# Lattice parameter a and density in a set of crystals of space group Fm-3m that contain phosphorus

For 8 crystals of space group Fm-3m that contain phosphorus, I calculated lattice parameter a and density with PET-MAD-S 1.6 in UPET, and the table collects them. Keep in mind that the mean atomic mass is simply worked out from the formula.

```json
[
  {"crystal": "NaPF6", "a (Å)": 7.741, "mean atomic mass (u)": 21.0, "density (g/cm³)": 2.405},
  {"crystal": "K3P", "a (Å)": 7.881, "mean atomic mass (u)": 37.1, "density (g/cm³)": 2.012},
  {"crystal": "Cs2AgPCl6", "a (Å)": 10.299, "mean atomic mass (u)": 61.7, "density (g/cm³)": 3.754},
  {"crystal": "AlPb2PS6", "a (Å)": 9.320, "mean atomic mass (u)": 66.5, "density (g/cm³)": 5.454},
  {"crystal": "ScPb2PS6", "a (Å)": 9.470, "mean atomic mass (u)": 68.3, "density (g/cm³)": 5.340},
  {"crystal": "YPb2PS6", "a (Å)": 9.653, "mean atomic mass (u)": 72.7, "density (g/cm³)": 5.365},
  {"crystal": "ScPb2PSe6", "a (Å)": 10.036, "mean atomic mass (u)": 96.4, "density (g/cm³)": 6.335},
  {"crystal": "ScPb2PTe6", "a (Å)": 10.896, "mean atomic mass (u)": 125.6, "density (g/cm³)": 6.449}
]
```

ScPb2PTe6 has the largest lattice parameter a here (10.896 Å), and NaPF6 the smallest (7.741 Å). There is a tendency for mean atomic mass and lattice parameter a to rise together: where the mean atomic mass is higher, the lattice parameter a is usually larger too. An exception shows up with ScPb2PS6, whose mean atomic mass of 68.3 u is higher than that of Cs2AgPCl6 (61.7 u). Its lattice parameter a, 9.470 Å, is nonetheless smaller than the 10.299 Å of Cs2AgPCl6. In the series ScPb2PS6 9.470 Å, ScPb2PSe6 10.036 Å, ScPb2PTe6 10.896 Å, each step down the group increases the lattice parameter a. The 5 crystals that contain lead have a mean lattice parameter a of 9.875 Å, the others one of 8.640 Å.